## Computed values: formation energy and effective hole mass of crystals of space group Cm

Below you will find 15 crystals of space group Cm. Their formation energy and effective hole mass were calculated with PBE, and SIESTA was the program used.

| crystal | formation energy (eV/atom) | hole mass (mₑ) |
|---|---|---|
| Sc2AlInO6 | −2.9169 | 3.229 |
| YAlO3 | −3.1212 | 2.551 |
| Sc3AlO6 | −3.3635 | 2.485 |
| ScAlInN3 | −1.1511 | 1.520 |
| YAl2Ga2InN6 | −0.8561 | 1.311 |
| Si4GeC5 | −0.1123 | 0.482 |
| YSc5InN7 | −1.7555 | 0.456 |
| InAlN2 | −0.6925 | 0.366 |
| ZnCd4SeS4 | −0.6843 | 0.326 |
| Al3Ga2InP6 | −0.4903 | 0.271 |
| Al5GaAs3P3 | −0.5321 | 0.259 |
| AlGa2In3N6 | −0.4527 | 0.244 |
| Pb3TeSeS | −0.5295 | 0.206 |
| Al4Ga2InAs6P | −0.4332 | 0.180 |
| Al3GaSb3As | −0.2336 | 0.104 |

Among these crystals, Si4GeC5 has the highest formation energy (−0.1123 eV/atom). The lowest value, −3.3635 eV/atom, is found for Sc3AlO6. As a general pattern, the effective hole mass tends to be smaller where the formation energy is higher. Some crystals may not follow it. Not every pair follows it. Compare Si4GeC5 and Al5GaAs3P3: the formation energy of Si4GeC5 is −0.1123 eV/atom, that of Al5GaAs3P3 is −0.5321 eV/atom, but for the effective hole mass we find 0.482 mₑ for Si4GeC5 and 0.259 mₑ for Al5GaAs3P3, so the effective hole mass of Si4GeC5 is larger. Of the crystals listed, 3 contain oxygen. Their mean formation energy is −3.1339 eV/atom, while the others have a mean of −0.6603 eV/atom.